For 9 crystals of space group I-4m2, the minimum optical phonon frequency and formation energy were calculated with MACE-MPA-0, using MACE 0.3.16, and are given below. The mean atomic mass was taken from the formula and was not calculated.

| crystal | min. optical phonon at Γ (cm⁻¹) | mean atomic mass (u) | formation energy (eV/atom) |
|---|---|---|---|
| GaIn2Bi2P | 39.7 | 125 | -0.031 |
| Cd5Te4Se | 28.4 | 115 | -0.512 |
| InGeSbSe4 | -84.8 | 89 | -0.245 |
| AlIn2Sb2N | 47.3 | 86 | 0.108 |
| Zn4HgS5 | 33.3 | 62 | -0.670 |
| CdNiPCl | -147.8 | 59 | -0.093 |
| YAl2InN4 | -325.2 | 39 | -0.800 |
| MnFeB2 | 187.6 | 33 | -0.462 |
| ZrNbSi2O8 | 136.4 | 31 | -2.993 |

Of the crystals in the table, MnFeB2 had the highest minimum optical phonon frequency, at 187.6 cm⁻¹, and YAl2InN4 the lowest, at -325.2 cm⁻¹. The minimum optical phonon frequencies did not follow the mean atomic masses in any clear way. Some phonon frequencies in the table were listed as negative. These stood for imaginary frequencies and meant that the structure, as computed, was unstable in this form.